## Crystals that contain tungsten, formation energy and density of states near the Fermi level

Calculated values, PBE in CP2K: formation energy and density of states near the Fermi level for 11 crystals that contain tungsten, one row per crystal. I took the mean atomic mass from the formula, not from the calculations.

| crystal | mean atomic mass (u) | formation energy (eV/atom) | DOS within 0.2 eV of the Fermi level (states/eV per atom) |
|---|---|---|---|
| NbW2Mo2 (C2/m) | 130 | -0.05 | 0.459 |
| WGe (Pmma) | 128 | 0.51 | 0.893 |
| WMo3 (P4/mmm) | 118 | 0.00 | 0.572 |
| TaWN2 (Pmc2_1) | 98 | -0.74 | 0.405 |
| TaW2CN2 (Amm2) | 98 | -0.56 | 0.338 |
| Ti2NbRu4W (Pmmm) | 97 | -0.37 | 0.872 |
| TiTaW2Si4 (Pmm2) | 89 | -0.19 | 0.444 |
| Zr2W3N5 (R-3m) | 80 | -0.65 | 0.520 |
| WMoSi2Ge2 (Amm2) | 80 | -0.15 | 0.159 |
| SrNbTlWO6 (F-43m) | 66 | -2.27 | 0.249 |
| IrWO6 (P4/mmm) | 59 | -1.34 | 0.385 |

I see a tendency for the mean atomic mass to be higher where the formation energy is higher. I note WMoSi2Ge2 as an exception. Against TaWN2, it has the higher formation energy (-0.15 eV/atom against -0.74 eV/atom), while its mean atomic mass is lower (80 u against 98 u). The formation energy runs from -2.27 eV/atom for SrNbTlWO6 up to 0.51 eV/atom for WGe.